Calculated net spin moment per atom and work function for films that contain manganese

The net spin moment per atom and work function given here for 11 films that contain manganese were obtained by calculation, using LDA as implemented in VASP 6.6.1. The geometries were not relaxed with the method used for the values here, but with PBEsol.

| crystal | crystal structure | film | net moment per atom (μB) | work function (eV) |
|---|---|---|---|---|
| MnBe3(111) | Cu3Au type | 7.4 Å | 0.00 | 5.4 |
| MnSe(10-10) | NiAs type | 13.1 Å | 1.87 | 5.0 |
| MnPdTe2(10-10) | P-3m1 | 14.3 Å | 0.86 | 5.0 |
| MnRh2Sn(110) | Heusler | 4.4 Å | 1.09 | 4.9 |
| MnPdGe(10-10) | – | 10 Å, Pd at the surface | 1.14 | 4.8 |
| MnAl2Fe(110) | P4/mmm | 8.1 Å | 0.85 | 4.8 |
| MnGaNi2(100) | I4/mmm | 5.6 Å | 1.04 | 4.7 |
| MnCdCoSi(110) | P4mm | 7.8 Å | 0.73 | 4.7 |
| MnSn2(101) | I4/mcm | 6.2 Å | 0.73 | 4.5 |
| BaMn2Sb2(101) | I4/mmm | 4.2 Å | 1.34 | 4.3 |
| CaMnSi(100) | P4/nmm | 7.8 Å | 0.61 | 3.4 |

Of all crystals in the table, MnSe(10-10) has the largest net spin moment per atom (1.87 μB) and MnBe3(111) the smallest (0.00 μB). There is no clear connection between the net spin moment per atom and the work function among these crystals.